The Young's modulus and volume per atom given here for 13 crystals that contain lead are results of PBE calculations run in VASP 6.6.1.

```
crystal,Young's modulus (GPa),volume per atom (Å³)
Zn2PbN2 (P-3m1),129.0,14.304
HfTiPb2O6 (P4/mmm),226.2,13.457
MoPbO3 (cubic perovskite),133.4,13.023
ZrSnPb2O6 (Cm),147.6,14.729
TlPbI3 (cubic perovskite),14.3,51.105
PbO2 (rutile),114.0,14.833
Pb4SeS3 (Pm-3m),72.6,27.933
Cs2GePbI6 (P4/mmm),20.0,47.946
TiPbSO2 (P4/mmm),163.4,15.719
Sr2TiPbO6 (Fm-3m),174.8,13.860
KPb2 (cubic Laves),18.2,37.042
YPb3 (Cu3Au type),27.4,29.393
SrPb3Se4 (Pm-3m),64.7,30.286
```

The highest Young's modulus in the table belongs to HfTiPb2O6, at 226.2 GPa, and the lowest to TlPbI3, at 14.3 GPa. In general, the volume per atom is smaller where the Young's modulus is higher.

Compared with Zn2PbN2, TiPbSO2 goes against the tendency. Its Young's modulus is higher (163.4 GPa against 129.0 GPa), but its volume per atom is larger (15.719 Å³ against 14.304 Å³). The 3 crystals that contain titanium have a mean Young's modulus of 188.1 GPa. The others have a mean Young's modulus of 74.1 GPa.